Computed band gap, mean nearest-neighbour distance and density for crystals of space group P1 that contain selenium

The values in the table below are the band gap, mean nearest-neighbour distance and density of 9 crystals of space group P1 that contain selenium, calculated with PBEsol using VASP.

```
crystal       band gap (eV)  mean nearest-neighbour distance (Å)  density (g/cm³)
Pd3Pt5Se8               0.0                               2.4295             10.2
Hf3TiSe8                0.3                               2.5846              7.8
GaIn3Te3Se              0.0                               2.9189              6.7
HfSn3Se8                0.0                               2.6816              6.6
Ga2CuAgSe4              0.0                               2.3956              5.6
Sn6TeSe3S4              0.0                               2.7271              5.4
Ba2Se3S                 0.6                               2.6355              4.8
SiSnSe2S2               1.6                               2.2322              3.9
Na10In2Se3S5            1.8                               2.6457              3.0
```

The band gap tends to move opposite to the density, in the sense that crystals whose density is higher mostly have a smaller band gap. Not every pair fits, though. Hf3TiSe8 has a density of 7.8 g/cm³ and Ga2CuAgSe4 one of 5.6 g/cm³, so Hf3TiSe8 is the one with the higher density, and still its band gap of 0.3 eV is larger than the 0.0 eV of Ga2CuAgSe4.